For this exercise we take 7 films with (100) faces that contain silicon and tabulate their mean nearest-neighbour distance and maximum atomic spin moment, values that were calculated with PBE using the unnamed plane-wave code.

\begin{tabular}{lrrrr}
\hline
crystal & crystal structure & film & mean nearest-neighbour distance (Å) & max. spin moment of an atom (μB) \\
\hline
HfCoNiSi2(100) & I-4m2 & 5.6 Å & 2.3364 & 0.3 \\
DyCoSi(100) & Pnma & 3.5 Å & 2.3448 & 4.5 \\
LuMnCoSi2(100) & I-4m2 & 5.8 Å & 2.4147 & 2.9 \\
GdPdRuSi2(100) & I-4m2 & 8.2 Å & 2.5195 & 6.9 \\
Co2Si(100) & Pnma & 9.8 Å & 2.3029 & 1.5 \\
Mn2SiGe(100) & P2\_1 & 4.6 Å & 2.4093 & 2.8 \\
CrCoSi2(100) & P2\_1 & 4.6 Å & 2.2662 & 1.9 \\
\hline
\end{tabular}

The mean nearest-neighbour distance and the maximum atomic spin moment tend to rise together: where the mean nearest-neighbour distance is larger, the maximum atomic spin moment is usually larger too. One exception is HfCoNiSi2(100) compared with CrCoSi2(100). Its mean nearest-neighbour distance of 2.3364 Å exceeds the 2.2662 Å of CrCoSi2(100), while its maximum atomic spin moment of 0.3 μB is smaller than the 1.9 μB of CrCoSi2(100). The mean nearest-neighbour distance is largest for GdPdRuSi2(100), at 2.5195 Å, and smallest for CrCoSi2(100), at 2.2662 Å.